**Data set: distance to the site's neighbours and density of states near the Fermi level of point defects in crystals that contain aluminium**

The table below collects the distance to the site's neighbours and density of states near the Fermi level for 11 point defects in crystals that contain aluminium. Every value comes from a PBEsol calculation carried out in Quantum ESPRESSO.

| crystal | crystal structure | defect | mean distance to neighbours (Å) | DOS within 0.4 eV of the Fermi level (states/eV per atom) |
|---|---|---|---|---|
| TiNbAlC | P-3m1 | 25% Zr | 2.24 | 0.35 |
| AlCu | C2/m | 20% Zn | 2.62 | 0.23 |
| Sc2Al | P6_3/mmc | Ga-doped, cell of 36 atoms | 3.05 | 1.12 |
| AlRu | CsCl type | V-doped, cell of 32 atoms | 2.56 | 0.68 |
| Al4Ni3Cu | P4/mmm | Pt-doped, cell of 32 atoms | 2.58 | 0.32 |
| AlNi | CsCl type | Ge-doped, cell of 32 atoms | 2.46 | 0.42 |
| TaNbAl6 | P4/mmm | W-doped, cell of 32 atoms | 2.80 | 0.18 |
| SrAlSi | P-6m2 | In-doped, cell of 24 atoms | 2.55 | 0.39 |
| ZrAl3 | I4/mmm | 16.7% Ga | 2.91 | 0.27 |
| Ti2AlN | P6_3/mmc | 25% Zn | 2.87 | 0.45 |
| AlGaAsN | P3m1 | 25% Ge | 1.94 | 0.22 |

There is no evident connection between the distance to the site's neighbours and the density of states near the Fermi level of the crystals listed here. The distance to the site's neighbours ranges from 1.94 Å for AlGaAsN with 25% Ge up to 3.05 Å for Ga-doped Sc2Al.